## Table of layer spacing and mean nearest-neighbour distance for sheets that contain gallium

For 9 sheets that contain gallium, the table gives the layer spacing and mean nearest-neighbour distance as calculated with MACE-MPA-0+D3(BJ). The calculations were run in MACE 0.3.16.

| crystal | form | layer spacing (Å) | mean nearest-neighbour distance (Å) |
|---|---|---|---|
| Ga2NiS4 | 2 layers | 11.9181 | 2.28 |
| GaInSe2 | turned 180°, Se over Se | 9.2243 | 2.58 |
| GaSe | turned 180°, Se over Se | 9.0012 | 2.46 |
| GaInTeSe | turned 180°, Se over In | 8.5256 | 2.64 |
| GaInSeS | 2 layers | 8.1564 | 2.52 |
| Ga4TeSe3 | 2 layers | 8.0192 | 2.48 |
| GaInS2 | 4 layers | 8.0011 | 2.45 |
| GaS | 2 layers | 7.9190 | 2.34 |
| Ga5InTe5Se | 2 layers | 7.3019 | 2.58 |

The layer spacing ranges from 7.3019 Å for Ga5InTe5Se to 11.9181 Å for Ga2NiS4. There is no clear connection here between the mean nearest-neighbour distance and the layer spacing.